# The band gap and effective hole mass of sheets that contain germanium

The following table presents calculated values of the band gap and effective hole mass for 6 sheets that contain germanium. The calculations were performed in VASP with r2SCAN. Structural relaxation had been carried out beforehand with PBE, and the resulting structures were used without further change.

| crystal | band gap (eV) | hole mass (mₑ) |
|---|---|---|
| SrGeO2 | 2.8 | 1.628 |
| GePbO2 | 2.7 | 1.832 |
| Ge3Pb5Se8 | 1.5 | 0.304 |
| GeTe | 0.9 | 0.108 |
| BaGeO2 | 2.5 | 1.929 |
| Ge3PbSe4 | 1.4 | 0.242 |

Crystals with a larger band gap tend to have a larger effective hole mass as well, although the relation is not strict. SrGeO2 departs from this tendency: its band gap is larger than that of BaGeO2 (2.8 eV against 2.5 eV), yet its effective hole mass is smaller (1.628 mₑ against 1.929 mₑ).

A mean band gap of 2.7 eV is found for the 3 crystals that contain oxygen, compared with 1.3 eV for the rest of the table. The largest band gap in the table belongs to SrGeO2, at 2.8 eV, while the smallest is that of GeTe, at 0.9 eV.